Calculated formation energy and product of resistivity and mean free path of crystals that contain iridium

In the table that follows, each of 12 crystals that contain iridium is listed with its formation energy and product of resistivity and mean free path, as calculated in VASP with PBE.

| crystal | formation energy (eV/atom) | resistivity × mean free path (×10⁻¹⁶ Ω m²) |
|---|---|---|
| LaIrGe3 (I4mm) | -0.7280 | 22.3 |
| Al3Rh2Ir (P-3m1) | -1.0386 | 16.8 |
| AlCuIr (half-Heusler) | 0.0169 | 14.0 |
| IrO2 (rutile) | -0.7973 | 12.2 |
| PtIrW2 (Pmm2) | -0.2835 | 10.6 |
| AlCoCuIr (F-43m) | -0.2602 | 8.8 |
| NbIr (P4/mmm) | -0.5496 | 5.9 |
| AgIr3 (Cu3Au type) | 0.4738 | 5.1 |
| IrRu (WC type) | -0.0341 | 5.0 |
| NiIrRu (P3m1) | 0.0687 | 4.9 |
| Co2Ir (I4/mmm) | 0.0718 | 4.8 |
| PdIr3 (Cu3Au type) | 0.1800 | 3.7 |

The formation energy and the product of resistivity and mean free path tend to move in opposite directions: where the formation energy is higher, the product of resistivity and mean free path is usually smaller. One exception is AlCuIr compared with NbIr. Its formation energy of 0.0169 eV/atom exceeds the -0.5496 eV/atom of NbIr, while its product of resistivity and mean free path of 14.0 ×10⁻¹⁶ Ω m² is larger than the 5.9 ×10⁻¹⁶ Ω m² of NbIr.

The same kind of reversal occurs for AgIr3 relative to NiIrRu. Here AgIr3 is the crystal with the higher formation energy, 0.4738 eV/atom as opposed to 0.0687 eV/atom, while its product of resistivity and mean free path turns out to be larger than that of NiIrRu (5.1 ×10⁻¹⁶ Ω m² against 4.9 ×10⁻¹⁶ Ω m²). The product of resistivity and mean free path is largest for LaIrGe3, at 22.3 ×10⁻¹⁶ Ω m², and smallest for PdIr3, at 3.7 ×10⁻¹⁶ Ω m².